## A table of point defects in crystals that contain silver: gap between filled and empty levels and maximum atomic spin moment

The table below lists the gap between filled and empty levels and maximum atomic spin moment of 6 point defects in crystals that contain silver, all calculated with B3LYP in VASP. Each structure had first been relaxed with r2SCAN, a separate method from that used for the calculations themselves.

```
crystal     crystal structure                               defect  gap between filled and empty levels (eV)  max. spin moment of an atom (μB)
Ag2O3                    Fdd2           Pd-doped, cell of 30 atoms                                     1.769                             0.634
Ga2CuAgSe4                I-4           Pd-doped, cell of 32 atoms                                     1.281                             0.579
Nb4Ag2O11                 R3c           Cl-doped, cell of 34 atoms                                     0.392                             0.206
Cs2AlAgCl6              Fm-3m           Ge-doped, cell of 40 atoms                                     0.800                             0.174
AgReO4                 I4_1/a           Mo-doped, cell of 24 atoms                                     0.000                             0.155
BaAg2SnSe4               I222  Ag-on-Sn antisite, cell of 32 atoms                                     0.907                             0.155
```

On the whole, crystals with a larger gap between filled and empty levels also have a larger maximum atomic spin moment, though the rule is not strict. One pair that breaks the pattern is the Ag-on-Sn antisite in BaAg2SnSe4 and Cl-doped Nb4Ag2O11. Although the Ag-on-Sn antisite in BaAg2SnSe4 has a larger gap between filled and empty levels (0.907 eV, compared with 0.392 eV for Cl-doped Nb4Ag2O11), its maximum atomic spin moment is smaller (0.155 μB, compared with 0.206 μB). The gap between filled and empty levels spans the range from 0.000 eV for Mo-doped AgReO4 to 1.769 eV for Pd-doped Ag2O3.